## Carbon vacancies, with calculated outward shift of the neighbours and maximum shift of a host atom

Below are 17 carbon vacancies. For each, the table gives outward shift of the neighbours and maximum shift of a host atom as calculated with PBE in VASP.

| crystal | crystal structure | defect | mean outward shift of neighbours (Å) | max. shift of a host atom (Å) |
|---|---|---|---|---|
| Ti2CN | P4/mmm | C vacancy, cell of 31 atoms | 0.09 | 0.10 |
| LaB4C2 | Amm2 | C vacancy, cell of 27 atoms | 0.03 | 0.31 |
| HfC | P6_3/mmc | C vacancy, cell of 31 atoms | 0.04 | 0.10 |
| TaWSi2C4 | P3m1 | C vacancy (next to 3 Ta and 1 W), cell of 31 atoms | −0.26 | 0.29 |
| ZrHf3C3N | Pmmm | C vacancy (next to 4 Hf and 2 Zr), cell of 31 atoms | 0.08 | 0.09 |
| ZrSiC2 | P3m1 | C vacancy (next to 4 Zr), cell of 31 atoms | −0.06 | 0.08 |
| TaNbC | P3m1 | C vacancy, cell of 26 atoms | 0.05 | 0.05 |
| Ta3NbC4 | Pm-3m | C vacancy (next to 6 Ta), cell of 31 atoms | 0.06 | 0.06 |
| Ti2InC | P6_3/mmc | C vacancy, cell of 31 atoms | 0.08 | 0.08 |
| ZrTiC2 | P4/mmm | C vacancy (next to 2 Ti and 4 Zr), cell of 31 atoms | 0.07 | 0.14 |
| TiMoC | P3m1 | C vacancy, cell of 26 atoms | 0.05 | 0.12 |
| Si5SnC6 | P3m1 | C vacancy (site 3 of 6), cell of 35 atoms | −0.02 | 0.18 |
| TaSiC2 | P3m1 | C vacancy (next to 4 Ta), cell of 31 atoms | −0.19 | 0.27 |
| Si2GeC | R3m | C vacancy, cell of 27 atoms | −0.24 | 1.45 |
| Zn5TeC2 | P-62m | C vacancy, −2% biaxial strain in the (0001) plane, cell of 23 atoms | −0.17 | 0.31 |
| WSiC2 | P6_3mc | C vacancy (4-fold site), cell of 31 atoms | 0.03 | 0.53 |
| Al6C3N2 | R-3m | C vacancy (4-fold site), cell of 32 atoms | −0.06 | 0.24 |

The outward shift of the neighbours of the C vacancy in Ti2CN is 0.09 Å, the largest here. The outward shift of the neighbours of the C vacancy in TaWSi2C4 is −0.26 Å, the smallest here. There is a tendency here. Crystals with a larger maximum shift of a host atom usually have a smaller outward shift of the neighbours. An example that breaks the trend is the C vacancy in Ti2CN, whose maximum shift of a host atom of 0.10 Å is larger than the 0.05 Å of the C vacancy in TaNbC, but whose outward shift of the neighbours of 0.09 Å is larger than the 0.05 Å of the C vacancy in TaNbC. The mean outward shift of the neighbours is −0.12 Å over the 6 crystals that contain silicon. Over the others it is 0.03 Å.